Table of band gap, electron affinity, ionisation energy and surface energy for films that contain gallium

This table covers 15 films that contain gallium. For each, it gives the band gap, electron affinity, ionisation energy and surface energy. We calculated them with r2SCAN in VASP 6.6.1.

| crystal | crystal structure | film | band gap (eV) | electron affinity (eV) | ionisation energy (eV) | surface energy (J/m²) |
|---|---|---|---|---|---|---|
| LuGaO3(11-20) | R3c | 5.4 Å | 3.22 | 3.4 | 6.6 | 1.294 |
| Li3Al2GaO6(010) | C2/m | 8.5 Å | 4.13 | 2.2 | 6.3 | 2.201 |
| GaInP2(11-20) | P3m1 | 4.0 Å | 2.16 | 3.7 | 5.9 | 0.556 |
| AlGa2InP4(010) | Cm | 5.9 Å | 1.45 | 4.4 | 5.9 | 0.826 |
| GaTlSe2(100) | I4/mcm | 4.0 Å | 1.15 | 4.7 | 5.8 | 0.251 |
| Al3GaInP5(11-20) | R3m | 5.9 Å | 0.81 | 4.9 | 5.7 | 0.966 |
| GaTlTe2(100) | I4/mcm | 12.5 Å | 1.01 | 4.6 | 5.6 | 0.186 |
| Ga4CdAs4S(11-20) | R3m | 6.0 Å | 0.83 | 4.6 | 5.4 | 0.690 |
| AlGaInAs3(11-20) | P3m1 | 6.2 Å | 0.69 | 4.7 | 5.4 | 0.710 |
| GaIn5N6(10-10) | P31m | 5.2 Å | 0.47 | 4.7 | 5.1 | 1.630 |
| Al4GaSb5(010) | Imm2 | 10.9 Å | 0.81 | 4.2 | 5.0 | 0.655 |
| AlGaIn4N6(010) | Cm | 5.1 Å | 0.55 | 4.4 | 4.9 | 1.745 |
| GaCuTe2(110) | I-42d | 8.5 Å | 1.12 | 3.8 | 4.9 | 0.373 |
| GaIn4Sb5(100) | I-4m2 | 9.3 Å | 0.75 | 4.0 | 4.7 | 0.460 |
| CaGaGeH(11-20) | P3m1 | 10.4 Å | 0.66 | 3.6 | 4.3 | 0.880 |

The lowest surface energy belongs to GaTlTe2(100) (0.186 J/m²). The highest belongs to Li3Al2GaO6(010) (2.201 J/m²). There is no clear trend between the surface energy and the electron affinity among these crystals.